Using SevenNet 0.13.0 at the SevenNet-l3i5+D3(BJ) level, the formation energy, density and volume per atom were obtained for 17 crystals that contain gallium. They are listed below. The mean atomic mass column is obtained from the formula, not from the calculations.

```
crystal	formation energy (eV/atom)	density (g/cm³)	mean atomic mass (u)	volume per atom (Å³)
GaIn4Sb5 (I-4)	-0.0474	5.6	113.78	33.651
GaIn5Sb5As (Cm)	-0.0569	5.6	110.63	32.836
GaInTe2 (P6_3mc)	-0.2659	5.6	109.94	32.512
GaSe (P6_3/mmc)	-0.5621	5.0	74.35	24.590
Ga3InSe3S (P3m1)	-0.5496	4.9	74.12	25.119
AlGa4As4P (Cm)	-0.3610	4.7	63.65	22.260
Ga2InP3 (P6_3mc)	-0.2919	4.4	57.86	21.915
YGaN2 (C2/m)	-0.9694	6.3	46.66	12.221
YGa2InO6 (P-3m1)	-2.2761	6.0	43.92	12.178
AlGaIn2O6 (P-6m2)	-2.0730	6.1	42.23	11.426
Al2GaP3 (Imm2)	-0.5333	3.0	36.10	20.177
Al2GaInO6 (R3)	-2.3982	5.7	33.45	9.822
Sc5GaN6 (P2/m)	-1.7845	4.8	31.55	10.994
ScAl2GaN4 (P4mm)	-1.2038	5.0	28.08	9.380
Al3GaO6 (R-3)	-2.8001	4.6	24.67	8.908
Al5GaN6 (R3)	-1.3890	3.8	24.06	10.577
AlGaB2N4 (Amm2)	-0.8778	4.4	21.79	8.242
```

Of all the entries, GaIn4Sb5 has the highest formation energy, at -0.0474 eV/atom. The lowest is that of Al3GaO6, at -2.8001 eV/atom. The formation energy and the volume per atom tend to rise together. Compare AlGaB2N4 with YGa2InO6: the formation energy is -0.8778 eV/atom and -2.2761 eV/atom respectively, so AlGaB2N4 has the higher formation energy, yet its volume per atom is smaller (8.242 Å³ against 12.178 Å³). Crystals that contain oxygen (4 of them) have an average formation energy of -2.3868 eV/atom, and the others one of -0.6840 eV/atom.